Calculations were carried out with MACE 0.3.16 at the MACE-MPA-0 level for 20 films with (110) faces. The mean nearest-neighbour distance and surface energy obtained are listed below.

```
crystal         crystal structure    film  mean nearest-neighbour distance (Å)  surface energy (J/m²)
Mg2P2O7(110)                 C2/m  10.0 Å                                 1.63                  0.456
AlN(110)              zinc blende   4.7 Å                                 1.83                  2.277
GeSnO4(110)                I4_1md   7.0 Å                                 1.90                  0.905
TaCrO4(110)                I4_1md   9.3 Å                                 1.93                  1.248
MgZn2CdO4(110)               Amm2   7.7 Å                                 1.95                  1.014
Ba2FeBiO6(110)              Fm-3m  11.7 Å                                 2.15                  1.190
RuS2(110)                    Pa-3   5.9 Å                                 2.22                  1.653
AlNi(110)               CsCl type   6.1 Å                                 2.46                  1.539
Fe5Ni4Pt(110)                Pmmm   6.3 Å                                 2.50                  1.957
AlNiCuRh(110)                Pmm2   6.4 Å                                 2.51                  1.303
MnPtAs(110)          half-Heusler   4.2 Å                                 2.54                  0.945
MgNi2Sn(110)              Heusler   8.7 Å                                 2.61                  1.000
Ta2CoMo(110)              Heusler   6.7 Å                                 2.66                  2.469
ZrRu(110)               CsCl type   4.6 Å                                 2.71                  1.804
Zr2Cu(110)                 I4/mmm   9.0 Å                                 2.75                  1.585
CdTe(110)             zinc blende   9.4 Å                                 2.82                  0.164
Nb8Au(110)                 I4/mmm   6.8 Å                                 2.83                  2.317
Cs2PbCl6(110)               Fm-3m   7.7 Å                                 2.83                  0.061
CdAgSb(110)          half-Heusler   6.9 Å                                 2.84                  0.464
CsI(110)                rock salt  16.7 Å                                 3.83                  0.180
```

The largest mean nearest-neighbour distance in the table is found for CsI(110) (3.83 Å), and the smallest for Mg2P2O7(110) (1.63 Å). From the values obtained, no clear connection between the surface energy and the mean nearest-neighbour distance is found. The surface energy of Mg2P2O7(110), 0.456 J/m², is close to that of CdAgSb(110), 0.464 J/m². The mean nearest-neighbour distance, however, is 1.63 Å for Mg2P2O7(110) and 2.84 Å for CdAgSb(110).